Crystals that contain hafnium compared by density, formation energy and density of states near the Fermi level

We use VASP 6.6.1 to calculate, with TM, the density, formation energy and density of states near the Fermi level of 9 crystals that contain hafnium. The table collects the results. The mean atomic mass does not come from the calculations. It follows from the formula.

```
crystal     structure  density (g/cm³)  mean atomic mass (u)  formation energy (eV/atom)  DOS within 0.2 eV of the Fermi level (states/eV per atom)
HfTaSi         P4/nmm            12.27                 129.2                      −0.743                                                        0.4
HfPd3      Cu3Au type            13.29                 124.4                      −0.851                                                        0.2
Hf4CN            Cmmm            13.14                 123.3                      −1.037                                                        0.4
Hf3C2            R-3m            12.71                 111.9                      −0.903                                                        0.5
HfTa2NbN4        Pmm2            12.99                  86.2                      −1.318                                                        0.4
ZrHf3CN3         Amm2            11.96                  85.1                      −1.719                                                        0.3
HfNbN2           Pmm2            11.03                  74.9                      −1.370                                                        0.6
HfBe2          P6/mmm             8.49                  65.5                      −0.187                                                        0.5
Ba2ScHfO6       Fm-3m             6.76                  59.4                      −3.247                                                        0.7
```

- The density of states near the Fermi level ranges from 0.2 states/eV per atom for HfPd3 to 0.7 states/eV per atom for Ba2ScHfO6.
- On the whole, the crystals with the higher density have the lower density of states near the Fermi level.
- Hf4CN and ZrHf3CN3 break the tendency. The density is higher for Hf4CN (13.14 g/cm³, against 11.96 g/cm³), while the density of states near the Fermi level is higher for Hf4CN (0.4 states/eV per atom, against 0.3 states/eV per atom).
- Compare HfPd3 and Hf4CN. Their density nearly matches (13.29 g/cm³, 13.14 g/cm³), while the density of states near the Fermi level clearly differs (0.2 states/eV per atom, 0.4 states/eV per atom).